The 8 crystals of space group R3m in the table below were treated with rev-vdW-DF2 in CP2K, and their calculated minimum direct gaps are listed. The structures were not relaxed in this step but had already been optimised with PBEsol. The column for mean atomic mass requires no calculation, since it is fixed by the formula of each crystal.

```
crystal       minimum direct gap (eV)  mean atomic mass (u)
CaScTlN2                         2.01                 63.49
Al2AsP                           2.21                 39.96
Y2Sc2InN5                        1.18                 45.26
ZrSn2N4                          1.13                 54.95
Sc2AlIn2N5                       1.56                 41.66
Mg2Zn5Te6S                       0.67                 83.80
Ge4Sn3Te3Se4                     0.24                 96.10
MgZnSeS                          1.53                 50.18
```

Of the crystals considered, Al2AsP has the largest minimum direct gap, at 2.21 eV, whereas Ge4Sn3Te3Se4, at 0.24 eV, has the smallest. The mean atomic mass broadly decreases as the minimum direct gap increases across the table. CaScTlN2 and Y2Sc2InN5 depart from this pattern: with 2.01 eV against 1.18 eV, CaScTlN2 has the larger minimum direct gap, yet its mean atomic mass of 63.49 u is higher than the 45.26 u found for Y2Sc2InN5.